This page gives calculated density, volume per atom and minimum direct gap for 16 crystals that contain zinc. The calculations were done in VASP at the rSCAN level. The mean atomic mass is simply derived from the formula, so it does not depend on the calculations.

```
crystal,structure,density (g/cm³),volume per atom (Å³),minimum direct gap (eV),mean atomic mass (u)
CaZnSe2,P3m1,3.8,28.57,1.8,66
ZnCd4Se5,I-4m2,5.5,27.54,1.1,91
ZnTe,P6_422,6.2,25.95,0.9,96
ZnSe,P4_2/mnm,5.0,23.85,2.0,72
ZnSe,zinc blende,5.3,22.73,1.8,72
ZnSe,P6_3mc,5.3,22.72,1.9,72
MgZnSeS,P3m1,3.7,22.66,2.5,50
Zn3SeS2,P3m1,4.6,20.53,2.1,57
NaZnAs,P4/nmm,4.5,20.11,0.9,54
ZnBeSe2,P3m1,4.8,19.94,2.8,58
ZnS,wurtzite,4.1,19.54,2.8,49
ZnS,zinc blende,4.1,19.54,2.7,49
ZnS,P6_3mc,4.1,19.50,2.7,49
ZnO,zinc blende,5.7,11.83,1.1,41
MgZnO2,R3m,4.3,11.77,2.2,30
Mg3ZnO4,Pmmm,4.5,9.33,4.3,25
```

On the whole, the mean atomic mass and the volume per atom go up together: a higher mean atomic mass tends to come with a larger volume per atom. ZnBeSe2 and MgZnSeS go the other way. Although the mean atomic mass of ZnBeSe2 (58 u) is higher than that of MgZnSeS (50 u), the volume per atom of ZnBeSe2 (19.94 Å³) is smaller than that of MgZnSeS (22.66 Å³). Here is a series where one element moves down its group: ZnO 11.83 Å³, ZnS (zinc blende) 19.54 Å³, ZnSe (zinc blende) 22.73 Å³. The volume per atom rises at every step.